The table lists the density of states near the Fermi level and work function of 6 films that contain platinum. All values were calculated with WC in Quantum ESPRESSO 7.5. The structures used here come from an earlier relaxation with PBE.

\begin{tabular}{lrrrr}
\hline
crystal & crystal structure & film & DOS within 0.2 eV of the Fermi level (states/eV per atom) & work function (eV) \\
\hline
NiPtRu2(110) & P4mm & 7.6 Å & 1.4 & 5.2 \\
Ni2Pd2PtSi2Ge(010) & – & 12 Å, Pt at the surface & 0.5 & 5.0 \\
PtTe2(10-10) & CdI2 type & 14.0 Å & 0.4 & 4.9 \\
AlPt(001) & P2\_13 & 9.8 Å & 0.3 & 4.6 \\
TiPtSi2(100) & Pmn2\_1 & 7.1 Å & 0.6 & 3.8 \\
LaPtGe(110) & I4\_1md & 6.1 Å & 0.7 & 3.6 \\
\hline
\end{tabular}

The density of states near the Fermi level is highest for NiPtRu2(110) and lowest for AlPt(001). The values are 1.4 states/eV per atom and 0.3 states/eV per atom. Knowing the work function of a crystal here does not help predict its density of states near the Fermi level.